**Maximum atomic spin moment and gap between filled and empty levels of point defects in crystals that contain lead from calculation**

We calculate the maximum atomic spin moment and gap between filled and empty levels of 8 point defects in crystals that contain lead with PBE, using CP2K, and collect the results in the table below.

```
crystal,crystal structure,defect,max. spin moment of an atom (μB),gap between filled and empty levels (eV)
PbSe,rock salt,"Se-on-Pb antisite, cell of 32 atoms",0.0,0.000
PbF2,fluorite,"Na-doped, cell of 24 atoms",0.1,0.000
Ta2Pb2O7,Fd-3m,"N-doped, cell of 44 atoms",0.5,0.000
PbSbClO2,Cmcm,"In-doped, cell of 30 atoms",0.7,0.463
ZrTiPb2O6,Pmm2,"In-doped, cell of 30 atoms",0.7,0.175
ZrTi2Pb3O9,Pmm2,11.1% N,0.7,0.000
HfTiPb2O6,P4mm,"Ga-doped, cell of 30 atoms",0.7,0.689
PbBr2,–,"25% Sb, sheet",0.9,0.496
```

Sort the table by maximum atomic spin moment, and the gap between filled and empty levels mostly increases along with it. PbBr2 with 25% Sb and Ga-doped HfTiPb2O6 go against the tendency. The maximum atomic spin moment of PbBr2 with 25% Sb is larger (0.9 μB, compared with 0.7 μB), and still its gap between filled and empty levels is smaller: 0.496 eV compared with 0.689 eV.